Calculated maximum gap near the Fermi level, outward shift of the neighbours, defect formation energy and maximum shift of a host atom for point defects in crystals that contain oxygen

For this table we calculated the maximum gap near the Fermi level, outward shift of the neighbours, defect formation energy and maximum shift of a host atom of 11 point defects in crystals that contain oxygen, using PBEsol as implemented in VASP.

| crystal | crystal structure | defect | max. gap near the Fermi level (eV) | mean outward shift of neighbours (Å) | defect formation energy (eV) | max. shift of a host atom (Å) |
|---|---|---|---|---|---|---|
| InGaZnO4 | R3m | In-on-Zn antisite, cell of 28 atoms | 1.21 | 0.1 | 0.82 | 0.113 |
| MgZn3O4 | Pm-3m | Zn-on-Mg antisite, cell of 32 atoms | 1.06 | 0.0 | 2.96 | 0.018 |
| PbGeO3 | C2/m | O vacancy (next to 2 Ge), cell of 29 atoms | 0.52 | 0.1 | 3.81 | 1.191 |
| Mg2GeO4 | Imma | O vacancy (site 4 of 4), cell of 27 atoms | 2.38 | -0.2 | 4.39 | 0.166 |
| HfSnO4 | Cmmm | O vacancy (next to 2 Hf and 1 Sn), cell of 23 atoms | 2.13 | -0.1 | 4.83 | 0.657 |
| Mg2Zn3O5 | Imm2 | O vacancy (site 1 of 3), cell of 29 atoms | 1.65 | -0.1 | 4.84 | 0.250 |
| Ti2SnPb3O9 | Pm | O vacancy (site 5 of 9), cell of 29 atoms | 1.00 | 0.1 | 4.95 | 0.220 |
| MgZnO2 | I-42d | Mg vacancy, +0.75% biaxial strain in the (001) plane, cell of 31 atoms | 1.68 | 0.3 | 8.17 | 0.259 |
| Sr2AlSbO6 | Fm-3m | Sr vacancy, cell of 39 atoms | 2.18 | 0.1 | 8.66 | 0.099 |
| Al4SiO8 | C2/m | Al vacancy (4-fold site), cell of 25 atoms | 4.51 | 0.1 | 12.08 | 0.238 |
| Zr3HfO8 | I-42m | Zr vacancy (8-fold site), cell of 23 atoms | 3.78 | 0.1 | 16.88 | 0.284 |

Among the crystals in the table, the Al vacancy in Al4SiO8 has the largest maximum gap near the Fermi level at 4.51 eV, and the O vacancy in PbGeO3 has the smallest at 0.52 eV. On the whole, defect formation energy and maximum gap near the Fermi level rise together here: a higher defect formation energy usually comes with a larger maximum gap near the Fermi level. One exception is the O vacancy in Ti2SnPb3O9. Its defect formation energy is higher than that of the O vacancy in Mg2GeO4 (4.95 eV against 4.39 eV), yet its maximum gap near the Fermi level is smaller (1.00 eV against 2.38 eV).